The volume per atom and density of states near the Fermi level of 11 crystals of space group Pm-3n were determined by LAK calculations in VASP and are presented below. Unlike the other columns, the mean atomic mass is determined by the formula alone and not by the calculations.

```
crystal,mean atomic mass (u),volume per atom (Å³),DOS within 0.2 eV of the Fermi level (states/eV per atom)
PtMo3,121,16.1,1.109
Cr3Si,46,11.5,0.660
Nb3Ga,87,18.2,1.415
Ti3Ir,84,16.1,1.186
Mo3Ge,90,15.6,0.496
Mo3Si,79,15.1,0.471
Ta3Si,143,17.2,0.993
GaMo3,89,15.7,0.464
Re3Sn,169,16.4,1.006
Ti3Sb,66,18.2,1.601
V3Ir,86,13.8,0.446
```

The density of states near the Fermi level generally follows the volume per atom, being higher in crystals whose volume per atom is larger. A counterexample is given by GaMo3 and Cr3Si. With a volume per atom of 15.7 Å³, GaMo3 exceeds Cr3Si (11.5 Å³) in this respect, but its density of states near the Fermi level, 0.464 states/eV per atom, is lower than the 0.660 states/eV per atom found for Cr3Si. Likewise, Ta3Si does not follow the trend when compared with Ti3Ir: its volume per atom is larger (17.2 Å³ against 16.1 Å³), whereas its density of states near the Fermi level, at 0.993 states/eV per atom, is lower than the 1.186 states/eV per atom of Ti3Ir. Separating the 3 crystals that contain silicon from the rest gives mean volume per atom values of 14.6 Å³ and 16.3 Å³, respectively.